6 crystals of space group P-6m2 were calculated with optB88-vdW in SIESTA 5.4.2. The table gives their lattice parameter c, degree of spin polarisation near the Fermi level, density and volume per atom.

```
crystal,c (Å),degree of spin polarisation (%),density (g/cm³),volume per atom (Å³)
CrPI,12.574,97.77,4.532,25.634
MoPI,12.598,55.12,5.559,25.272
ZrVTe2S2,13.751,26.86,5.530,23.095
VMoSe4,12.965,37.45,6.041,21.200
VMoS4,12.186,40.57,4.223,18.030
ScV2IN2,9.797,0.09,5.789,14.426
```

The degree of spin polarisation near the Fermi level is highest for CrPI at 97.77 % and lowest for ScV2IN2 at 0.09 %. As a rule, the entries with higher degrees of spin polarisation near the Fermi level also show larger volumes per atom. VMoS4 and ZrVTe2S2 go against this: VMoS4 has the higher degree of spin polarisation near the Fermi level (40.57 % against 26.86 %), yet its volume per atom is smaller, 18.030 Å³ against 23.095 Å³.